The table lists the distance to the site's neighbours, change in volume per atom and density of states near the Fermi level of 14 tin-doped crystals, calculated with PBEsol in VASP.

| crystal | crystal structure | defect | mean distance to neighbours (Å) | change in volume (%) | DOS within 0.4 eV of the Fermi level (states/eV per atom) |
|---|---|---|---|---|---|
| AlGaAsN | R3m | Sn-doped, cell of 28 atoms | 2.5705 | 3.345 | 0.105 |
| GaBSb2 | R3m | Sn-doped, cell of 28 atoms | 2.4335 | -0.846 | 0.107 |
| Al3InAsN3 | P3m1 | Sn-doped, +3% biaxial strain in the (0001) plane, cell of 32 atoms | 2.1434 | 0.444 | 0.138 |
| InBi | zinc blende | Sn-doped, cell of 32 atoms | 2.9462 | 0.693 | 0.172 |
| CaCuSb | P6_3/mmc | Sn-doped, cell of 24 atoms | 2.5523 | -0.693 | 0.175 |
| SrCuP | P6_3/mmc | Sn-doped, cell of 24 atoms | 2.5377 | 3.738 | 0.197 |
| WP2 | Cmc2_1 | Sn-doped, cell of 36 atoms | 2.4028 | 1.816 | 0.223 |
| Zr2InC | P6_3/mmc | Sn-doped, cell of 32 atoms | 3.2374 | -0.154 | 0.310 |
| HfTiN2 | Pmmn | Sn-doped, cell of 32 atoms | 2.1906 | 1.979 | 0.342 |
| Al4Ag | P-6m2 | Sn-doped, cell of 40 atoms | 2.9301 | 1.655 | 0.384 |
| Ga3SbS4 | I4/mmm | Sn-doped, cell of 32 atoms | 2.7196 | -0.119 | 0.397 |
| AlNi4As3 | P-6m2 | Sn-doped, cell of 32 atoms | 2.5093 | 1.439 | 0.527 |
| La2GaIn | P4/mmm | Sn-doped, cell of 32 atoms | 3.2976 | 0.928 | 0.688 |
| Co | fcc | Sn-doped, cell of 27 atoms | 2.5583 | 2.843 | 1.118 |

Within this set, the density of states near the Fermi level shows no consistent dependence on the change in volume per atom. In terms of change in volume per atom, Sn-doped SrCuP (3.738 %) and Sn-doped GaBSb2 (-0.846 %) mark the two ends of the range.